The elastic constant C13 and density of 11 crystals of space group P3m1 were calculated with SevenNet-l3i5 in SevenNet 0.13.0 and are gathered in the table that follows.

```
crystal     C13 (GPa)  density (g/cm³)
Mg4TiSiO8       63.23            3.187
Si5SnC6         95.16            4.011
TiSi2SnC2       52.22            4.456
Mg2HgTe2Se      22.07            4.921
InB3N4         115.21            5.276
HfTi2CN2       175.01            8.197
ZrMo3CN3       256.00            8.326
TaCr2MoCN3     140.66            9.225
Ta2NbWP4       190.83           10.100
TaNbC          176.09           11.151
Ni2Pt2SiGe     132.08           11.784
```

On the whole, the elastic constant C13 follows the density. Where the density is higher, the elastic constant C13 is usually higher too. Not every pair follows it, however. For Ni2Pt2SiGe the density is 11.784 g/cm³ and for ZrMo3CN3 it is 8.326 g/cm³, so Ni2Pt2SiGe has the higher density, but its elastic constant C13 of 132.08 GPa is lower than the 256.00 GPa found for ZrMo3CN3.

The same pattern is broken again by Mg2HgTe2Se and Mg4TiSiO8. Here Mg2HgTe2Se shows the higher density (4.921 g/cm³, while Mg4TiSiO8 has 3.187 g/cm³), and still the elastic constant C13 of Mg2HgTe2Se, 22.07 GPa, is lower than the 63.23 GPa of Mg4TiSiO8. Taking only the 4 crystals that contain silicon, the elastic constant C13 averages 85.67 GPa, whereas the others average 153.70 GPa.